**Table of band gap and in-plane Young's modulus for sheets that contain iodine**

The table below lists the band gap and in-plane Young's modulus of 10 sheets that contain iodine. All values were calculated with PBEsol in VASP.

| crystal | band gap (eV) | in-plane Young's modulus (N/m) |
|---|---|---|
| BaIBr | 4.5 | 12.1 |
| SrIBr | 4.4 | 14.9 |
| SnI2 | 1.9 | 15.1 |
| SnIBr | 2.1 | 15.1 |
| GeI2 | 2.0 | 24.9 |
| Mg2IBr3 | 3.4 | 26.3 |
| CuI | 2.1 | 36.0 |
| FeI2 | 0.0 | 36.5 |
| NbS2I2 | 1.4 | 40.5 |
| GeSnPI | 1.0 | 62.7 |

The band gap and the in-plane Young's modulus tend to move in opposite directions here: a larger band gap usually comes with a lower in-plane Young's modulus. Mg2IBr3 and SnI2 go against this trend. Mg2IBr3 has the larger band gap of the two (3.4 eV against 1.9 eV), yet its in-plane Young's modulus (26.3 N/m) is higher than that of SnI2 (15.1 N/m).